Calculated formation energy and density of states near the Fermi level for crystals of space group R-3m that contain molybdenum

For 9 crystals of space group R-3m that contain molybdenum, we calculated the formation energy and density of states near the Fermi level with r2SCAN in VASP 6.6.1, and the results are gathered in the table below. The mean atomic mass follows from the formula and does not depend on the calculations.

| crystal | formation energy (eV/atom) | mean atomic mass (u) | DOS within 0.2 eV of the Fermi level (states/eV per atom) |
|---|---|---|---|
| Pd4Mo | -0.028 | 104 | 1.2 |
| Nb2Co3Mo | 0.016 | 76 | 1.0 |
| Al4NiRhMo2 | -0.326 | 58 | 0.9 |
| LiMoSe2 | -0.647 | 65 | 0.8 |
| TiMo3 | -0.099 | 84 | 0.8 |
| CuMo | 0.379 | 80 | 0.7 |
| LiMoS2 | -0.917 | 42 | 0.6 |
| Al2FeCo4Mo | -0.332 | 55 | 0.3 |
| LiMoO2 | -2.054 | 34 | 0.2 |

Crystals with a higher mean atomic mass mostly have a higher density of states near the Fermi level as well, although this is a tendency rather than a strict rule. An exception appears with CuMo and Al4NiRhMo2. The density of states near the Fermi level of CuMo is lower (0.7 states/eV per atom, against 0.9 states/eV per atom for Al4NiRhMo2), even though CuMo has the higher mean atomic mass (80 u, against 58 u). A similar case involves TiMo3 and Nb2Co3Mo. Comparing the two, TiMo3 has the higher mean atomic mass at 84 u, whereas Nb2Co3Mo has 76 u. Even so, the density of states near the Fermi level of TiMo3 is lower than that of Nb2Co3Mo, 0.8 states/eV per atom against 1.0 states/eV per atom. Pd4Mo has the highest density of states near the Fermi level of the table, 1.2 states/eV per atom. At the other end is LiMoO2, with 0.2 states/eV per atom. Consider LiMoO2 0.2 states/eV per atom, LiMoS2 0.6 states/eV per atom, LiMoSe2 0.8 states/eV per atom. Here a single element is replaced by the one below it in the same group, and each time the density of states near the Fermi level increases.